Using VASP with rVV10, I calculated the effective electron mass, mean nearest-neighbour distance, band gap and effective hole mass of 7 single layers, as listed below.

| crystal | electron mass (mₑ) | mean nearest-neighbour distance (Å) | band gap (eV) | hole mass (mₑ) |
|---|---|---|---|---|
| AsSe2 | 0.552 | 2.427 | 1.4 | 0.37 |
| HfS2 | 0.445 | 2.568 | 1.3 | 0.26 |
| MoSe2 | 0.568 | 2.573 | 1.4 | 0.67 |
| Hf4SeS7 | 0.410 | 2.575 | 1.1 | 0.25 |
| Sn4SeS7 | 0.389 | 2.632 | 1.2 | 0.52 |
| WTe2 | 0.316 | 2.773 | 1.0 | 0.42 |
| Bi2Te3 | 0.082 | 3.153 | 0.8 | 0.56 |

Crystals with a larger band gap mostly had a larger effective electron mass as well. One exception was Sn4SeS7: its band gap was larger than that of Hf4SeS7 (1.2 eV against 1.1 eV), yet its effective electron mass was smaller (0.389 mₑ against 0.410 mₑ). MoSe2 had the largest effective electron mass in the table (0.568 mₑ), and Bi2Te3 had the smallest effective electron mass (0.082 mₑ).